Here 6 zinc vacancies are compared by their maximum atomic spin moment and maximum gap near the Fermi level, each value calculated with LAK as implemented in VASP. Structural relaxation was not part of these runs: it had been done before with PBEsol.

| crystal | crystal structure | defect | max. spin moment of an atom (μB) | max. gap near the Fermi level (eV) |
|---|---|---|---|---|
| Mg2ZnO3 | P-3m1 | Zn vacancy, +3% biaxial strain in the (0001) plane, cell of 23 atoms | 0.2 | 3.99 |
| ZnGa2S4 | I-4 | Zn vacancy, cell of 34 atoms | 0.2 | 3.10 |
| ZnAl2O4 | spinel | Zn vacancy, cell of 27 atoms | 0.4 | 4.58 |
| MgZnSe2 | P3m1 | Zn vacancy, −0.8% biaxial strain in the (0001) plane, cell of 35 atoms | 0.3 | 2.52 |
| MgZn4O5 | Imm2 | Zn vacancy (site 2 of 2), cell of 29 atoms | 0.3 | 1.85 |
| MgZnO2 | R-3m | Zn vacancy, +2.4% biaxial strain in the (0001) plane, cell of 27 atoms | 0.2 | 3.55 |

Comparing maximum gap near the Fermi level with maximum atomic spin moment row by row, no consistent pattern appears. The maximum gap near the Fermi level ranges from 1.85 eV for the Zn vacancy in MgZn4O5 up to 4.58 eV for the Zn vacancy in ZnAl2O4.